Here are the maximum gap near the Fermi level and maximum atomic spin moment I calculated for 10 point defects in crystals that contain oxygen, using BLYP as implemented in VASP 6.6.1. For the structures, I took the ones previously relaxed with PBE.

| crystal | crystal structure | defect | max. gap near the Fermi level (eV) | max. spin moment of an atom (μB) |
|---|---|---|---|---|
| Al2O3 | R-3c | Al vacancy, cell of 39 atoms | 5.68 | 0.38 |
| Y2Si2O7 | C2/m | Y vacancy, cell of 32 atoms | 5.03 | 0.30 |
| ZrHfGe2O8 | I-4 | Ge vacancy (site 1 of 2), cell of 23 atoms | 3.18 | 0.59 |
| ZrHfSiGeO8 | I-4 | Nb-doped, cell of 48 atoms | 2.68 | 0.84 |
| Na2SO4 | Fddd | S vacancy, cell of 27 atoms | 2.20 | 1.23 |
| BaZrO3 | cubic perovskite | 4.17% As | 1.54 | 0.33 |
| TiSi2O6 | C2 | P-doped, cell of 36 atoms | 1.37 | 0.36 |
| SrTiO3 | R3m | Bi-doped, cell of 35 atoms | 1.35 | 0.19 |
| TaNbO5 | Pmc2_1 | 5% N | 1.25 | 0.51 |
| GeO2 | P4_2/mnm | P-doped, cell of 24 atoms | 0.49 | 0.40 |

As far as this table goes, the maximum atomic spin moment shows no clear dependence on the maximum gap near the Fermi level. The S vacancy in Na2SO4 comes out with the largest maximum atomic spin moment in the table (1.23 μB), and Bi-doped SrTiO3 with the smallest maximum atomic spin moment (0.19 μB).